# Crystals that contain palladium: maximum zone-centre phonon frequency without LO shift, Young's modulus and minimum optical phonon frequency

The 11 crystals that contain palladium in the table are listed with their maximum zone-centre phonon frequency without LO shift, Young's modulus and minimum optical phonon frequency. These were obtained from calculations with EAM in LAMMPS.

| crystal | max. phonon at Γ, no LO shift (cm⁻¹) | Young's modulus (GPa) | min. optical phonon at Γ (cm⁻¹) |
|---|---|---|---|
| Au7Pd (Cmmm) | 142.72 | 86.0 | 50 |
| Fe2Pd3 (R-3m) | 249.19 | 141.4 | 56 |
| NiPd (NiAs type) | 253.57 | 117.6 | 57 |
| Co2Ni3Pd (P3m1) | 306.04 | 170.8 | 58 |
| ZrPd6Mo (Pmm2) | 214.25 | 78.2 | 59 |
| Co3Ni2Pd (P3m1) | 306.04 | 170.6 | 59 |
| AlPd7 (Fm-3m) | 289.35 | 126.0 | 77 |
| Co2AgPd (P2/m) | 257.84 | 154.7 | 77 |
| Co2NiPd (P-6m2) | 297.98 | 163.0 | 79 |
| Fe6CoPd5 (P4/mmm) | 251.16 | 137.7 | 82 |
| FeCoPd2 (Heusler) | 228.79 | 80.7 | 164 |

The Young's modulus ranges from 78.2 GPa for ZrPd6Mo to 170.8 GPa for Co2Ni3Pd. Crystals with a higher maximum zone-centre phonon frequency without LO shift mostly have a higher Young's modulus as well.

Compare NiPd with Fe2Pd3: the maximum zone-centre phonon frequency without LO shift is 253.57 cm⁻¹ and 249.19 cm⁻¹, so NiPd has the higher maximum zone-centre phonon frequency without LO shift. The Young's modulus of NiPd (117.6 GPa) is nevertheless lower than that of Fe2Pd3 (141.4 GPa). For NiPd, the maximum zone-centre phonon frequency without LO shift is 253.57 cm⁻¹ and the Young's modulus is 117.6 GPa. For Co2AgPd, these are 257.84 cm⁻¹ and 154.7 GPa. The maximum zone-centre phonon frequency without LO shift is nearly the same, the Young's modulus clearly is not.